The following table reports calculated estimated Vickers hardness, elastic constant C13 and transverse speed of sound for 18 crystals of space group R3m, obtained with PET-OMAD-S+D3(BJ) in UPET 0.3.1.

```
crystal      estimated Vickers hardness (GPa)  C13 (GPa)  transverse speed of sound (km/s)
In7Sb2As5                                3.42         35                              1.97
Al4Ga3As6N                               3.58         44                              2.28
AlGa4Sb5                                 4.00         30                              2.20
AlIn4As5                                 4.00         38                              2.21
Al7Sb2As5                                4.84         38                              2.83
Al4In3As4P3                              4.90         41                              2.74
Al4SbAs3                                 4.91         38                              2.85
Ga7Sb2As5                                5.12         34                              2.47
Ga3In2P5                                 5.51         44                              2.83
Ga5In2P7                                 5.78         44                              2.92
Al2AsP                                   5.82         45                              3.50
Al4InP5                                  5.85         48                              3.59
Al5As2P3                                 5.94         45                              3.62
Al5AsP4                                  6.18         47                              3.88
GaAlP2                                   6.61         47                              3.63
Ga6InN7                                 13.38         92                              3.73
Si7SnC8                                 22.92         65                              6.20
Si4GeC5                                 25.63         60                              6.61
```

A higher estimated Vickers hardness is, for most of the crystals, accompanied by a higher transverse speed of sound. This trend is not without exceptions. Ga7Sb2As5 has a higher estimated Vickers hardness than Al7Sb2As5 (5.12 GPa against 4.84 GPa), yet its transverse speed of sound is lower (2.47 km/s against 2.83 km/s). Averaged over the 5 crystals that contain antimony, the transverse speed of sound is 2.46 km/s, against 3.67 km/s for the others.